## Table of maximum atomic spin moment and gap between filled and empty levels for point defects in crystals that contain barium

Each of the 8 point defects in crystals that contain barium in this table has its maximum atomic spin moment and gap between filled and empty levels given, calculated with PBEsol in SIESTA. The geometries come from an earlier relaxation with r2SCAN, not from the method used for the values.

| crystal | crystal structure | defect | max. spin moment of an atom (μB) | gap between filled and empty levels (eV) |
|---|---|---|---|---|
| BaO2 | I4/mmm | Y-doped, cell of 24 atoms | 0.54 | 0.947 |
| Ba3SrMo4O16 | P1 | Mo vacancy (site 3 of 4), cell of 23 atoms | 0.95 | 0.745 |
| BaSi6N8O | Imm2 | V-doped, cell of 32 atoms | 0.91 | 0.442 |
| BaWO4 | I4_1/a | N-doped, cell of 24 atoms | 0.66 | 0.323 |
| Ba2LaRuO6 | P-1 | F-doped, cell of 40 atoms | 1.77 | 0.000 |
| Ba2TaBiO6 | R-3 | Ta-on-Bi antisite, cell of 40 atoms | 0.95 | 0.000 |
| Ba3Nb2O8 | R-3m | Ge-doped, cell of 26 atoms | 0.36 | 0.000 |
| BaS | rock salt | S vacancy, cell of 31 atoms | 0.00 | 0.000 |

The maximum atomic spin moment and the gap between filled and empty levels vary here without any clear connection.